## Calculated elastic constant C11, elastic constant C13 and elastic constant C12 for crystals of space group R-3m

Below are the calculated elastic constant C11, elastic constant C13 and elastic constant C12 of 10 crystals of space group R-3m. The calculations used MACE-MPA-0 as implemented in MACE. The mean atomic mass in the table comes from the formula of each crystal rather than from the calculations.

| crystal | C11 (GPa) | mean atomic mass (u) | C13 (GPa) | C12 (GPa) |
|---|---|---|---|---|
| Sb | 71.28 | 121.76 | 27 | 25.14 |
| SnPbCl4 | 51.71 | 77.95 | 35 | 29.48 |
| Sn2SeO3 | 120.12 | 60.73 | 50 | 50.72 |
| Al2Cu3Ag3 | 177.54 | 71.03 | 67 | 81.61 |
| TiSnN2 | 237.65 | 48.65 | 62 | 87.99 |
| Mg4MnO5 | 291.59 | 23.22 | 66 | 90.71 |
| TiCu | 160.00 | 55.71 | 96 | 103.28 |
| ZnSiN2 | 422.16 | 30.37 | 47 | 116.60 |
| Ga3In2N5 | 329.66 | 50.88 | 96 | 134.53 |
| ZrTaNb2N4 | 419.95 | 64.25 | 296 | 237.66 |

On the whole, elastic constant C12 and elastic constant C11 rise together in this table: where the elastic constant C12 is higher, the elastic constant C11 is mostly higher too. A departure from this pattern is seen for TiCu and TiSnN2. Their elastic constants C12 are 103.28 GPa and 87.99 GPa, so TiCu has the higher elastic constant C12, but the elastic constants C11 are 160.00 GPa and 237.65 GPa, so the elastic constant C11 of TiCu is lower.